Computed maximum gap near the Fermi level, outward shift of the neighbours and defect formation energy, selenium vacancies

I used VASP with r2SCAN+D3(BJ) to calculate the maximum gap near the Fermi level, outward shift of the neighbours and defect formation energy of the 10 selenium vacancies in this table.

```
crystal    crystal structure                                       defect  max. gap near the Fermi level (eV)  mean outward shift of neighbours (Å)  defect formation energy (eV)
InSe                     R3m   Se vacancy (site 1 of 2), cell of 27 atoms                                0.86                                 -0.32                          2.62
Ga4Se3S                 P3m1   Se vacancy (site 1 of 3), cell of 31 atoms                                0.51                                 -0.18                          3.18
W2Mo2Se7S               P3m1   Se vacancy (site 1 of 7), cell of 35 atoms                                0.61                                 -0.08                          3.20
WSeS                      Pm   Se vacancy (site 4 of 4), cell of 23 atoms                                0.63                                 -0.07                          2.92
W2SeS3                 P-3m1                 Se vacancy, cell of 35 atoms                                0.42                                 -0.07                          2.77
Mo4Se7S                 P3m1   Se vacancy (site 1 of 7), cell of 35 atoms                                0.39                                 -0.03                          3.12
WMo3Se8                P-6m2   Se vacancy (site 3 of 4), cell of 35 atoms                                0.32                                 -0.02                          3.19
HfSnSe3S                P3m1   Se vacancy (site 2 of 3), cell of 23 atoms                                0.64                                  0.01                          1.73
TiSnSe2S2               P3m1  Se vacancy (next to 3 Ti), cell of 23 atoms                                0.33                                  0.26                          2.28
HfSeS                     Cm   Se vacancy (site 3 of 3), cell of 26 atoms                                1.34                                  0.31                          4.00
```

There is no clear tendency linking outward shift of the neighbours and maximum gap near the Fermi level among these entries. The maximum gap near the Fermi level ranges from 0.32 eV for the Se vacancy in WMo3Se8 to 1.34 eV for the Se vacancy in HfSeS. Defect energies are for neutral defects, with atoms exchanged with the pure elements.